### The distance to the site's neighbours and maximum gap near the Fermi level of vanadium-doped crystals

The entries of the following table give the distance to the site's neighbours and maximum gap near the Fermi level of 9 vanadium-doped crystals, as computed with PBEsol in the unnamed code.

| crystal | crystal structure | defect | mean distance to neighbours (Å) | max. gap near the Fermi level (eV) |
|---|---|---|---|---|
| Ta3N5 | Cmcm | V-doped, cell of 48 atoms | 2.045 | 0.99 |
| ZrTiPb2O6 | P4mm | V-doped, cell of 40 atoms | 1.680 | 1.06 |
| SiSn6O8 | F-43m | V-doped, cell of 60 atoms | 1.735 | 1.22 |
| InGaZnO4 | R3m | V-doped, cell of 28 atoms | 2.037 | 1.43 |
| Ta2O5 | Cmmm | V-doped, cell of 28 atoms | 1.919 | 1.68 |
| SrSO3 | P2_1/m | V-doped, cell of 30 atoms | 1.705 | 1.74 |
| SrTiO3 | I4/mcm | V-doped, cell of 40 atoms | 2.673 | 1.86 |
| GaN | wurtzite | V-doped, cell of 48 atoms | 1.957 | 2.05 |
| LiNbO3 | R3c | V-doped, cell of 40 atoms | 1.927 | 2.94 |

Among all entries, the largest maximum gap near the Fermi level is found for V-doped LiNbO3 and the smallest maximum gap near the Fermi level for V-doped Ta3N5, with values of 2.94 eV and 0.99 eV respectively. Comparing the maximum gap near the Fermi level with the distance to the site's neighbours across the table reveals no clear trend.